# Table of bulk modulus and mean nearest-neighbour distance for a set of crystals that contain selenium

Calculations with Stillinger-Weber in LAMMPS 22 Jul 2025 have now been completed for 10 crystals that contain selenium, and the table presents the resulting bulk modulus and mean nearest-neighbour distance.

| crystal | bulk modulus (GPa) | mean nearest-neighbour distance (Å) |
|---|---|---|
| Zn2Hg4Te3Se2S (Pm) | 52 | 2.568 |
| Zn2Cd2HgSe4S (Cm) | 64 | 2.492 |
| Hg4TeSeS2 (Cm) | 56 | 2.581 |
| Cd6Hg2Te6SeS (R3m) | 46 | 2.679 |
| Zn4TeSeS2 (P1) | 85 | 2.411 |
| Zn4Cd8Te4Se3S5 (P1) | 60 | 2.514 |
| Zn6Te5Se (P31m) | 60 | 2.566 |
| Zn2TeSe (Pmc2_1) | 74 | 2.512 |
| ZnCd3SeS3 (R3m) | 65 | 2.457 |
| Zn3HgSe4 (P-43m) | 68 | 2.482 |

The bulk modulus ranges from 46 GPa for Cd6Hg2Te6SeS to 85 GPa for Zn4TeSeS2. A larger mean nearest-neighbour distance is, for the most part, accompanied by a lower bulk modulus.

One departure from the trend concerns Zn2TeSe and ZnCd3SeS3. With a mean nearest-neighbour distance of 2.512 Å, Zn2TeSe lies above ZnCd3SeS3 at 2.457 Å, but its bulk modulus, 74 GPa, is higher than that of ZnCd3SeS3, 65 GPa. A distinction can be drawn between the 5 crystals that contain mercury, with a mean bulk modulus of 57 GPa, and the rest, with 69 GPa.